Calculated outward shift of the neighbours, maximum shift of a host atom and maximum gap near the Fermi level for tin vacancies in crystals that contain tin

Here you will find calculated values of the outward shift of the neighbours, maximum shift of a host atom and maximum gap near the Fermi level for 7 tin vacancies in crystals that contain tin. The calculations were done with r2SCAN+rVV10 in the unnamed plane-wave code.

```
crystal      crystal structure                                                                  defect  mean outward shift of neighbours (Å)  max. shift of a host atom (Å)  max. gap near the Fermi level (eV)
Si3Ge5Sn2                   C2                                            Sn vacancy, cell of 29 atoms                                  -0.4                          0.453                                 0.4
Ge3SnSe3S                   Pm                                            Sn vacancy, cell of 31 atoms                                  -0.1                          0.193                                 1.1
PtSnS4                    P2/m                                            Sn vacancy, cell of 23 atoms                                   0.0                          0.684                                 0.2
SnS2                 CdI2 type  Sn vacancy, +1.6% biaxial strain in the (0001) plane, cell of 26 atoms                                   0.0                          0.818                                 0.8
Ca3SnO                   Pm-3m                                            Sn vacancy, cell of 34 atoms                                   0.1                          0.065                                 0.6
MgSn2Pb2Se5               Imm2                              Sn vacancy (site 2 of 2), cell of 29 atoms                                   0.1                          0.240                                 0.4
CdSn5S6                     Pm                              Sn vacancy (site 4 of 5), cell of 23 atoms                                   0.2                          0.532                                 0.5
```

Comparing the outward shift of the neighbours with the maximum gap near the Fermi level across the table, no clear pattern appears. The outward shift of the neighbours ranges from -0.4 Å for the Sn vacancy in Si3Ge5Sn2 to 0.2 Å for the Sn vacancy in CdSn5S6.